For 9 crystals of space group I-4 that contain oxygen we give the band gap and lattice parameter c. All values were computed with r2SCAN+D3(BJ) using the unnamed plane-wave code.

\begin{tabular}{lrr}
\hline
crystal & band gap (eV) & c (Å) \\
\hline
Hf2SiGeO8 & 5.27 & 10.46 \\
ZrHfSiGeO8 & 4.93 & 10.49 \\
Zr2SiGeO8 & 4.73 & 10.53 \\
LiGeBO4 & 5.56 & 6.88 \\
YScV2O8 & 2.87 & 10.87 \\
SrCaZrTiO6 & 3.32 & 8.06 \\
ZrHfNbVO8 & 0.83 & 10.32 \\
ZrHf2TiO8 & 3.90 & 10.38 \\
Sc2TaVO8 & 2.81 & 10.48 \\
\hline
\end{tabular}

The lattice parameter c ranges from 6.88 Å for LiGeBO4 to 10.87 Å for YScV2O8. The band gap and the lattice parameter c appear unrelated for these crystals.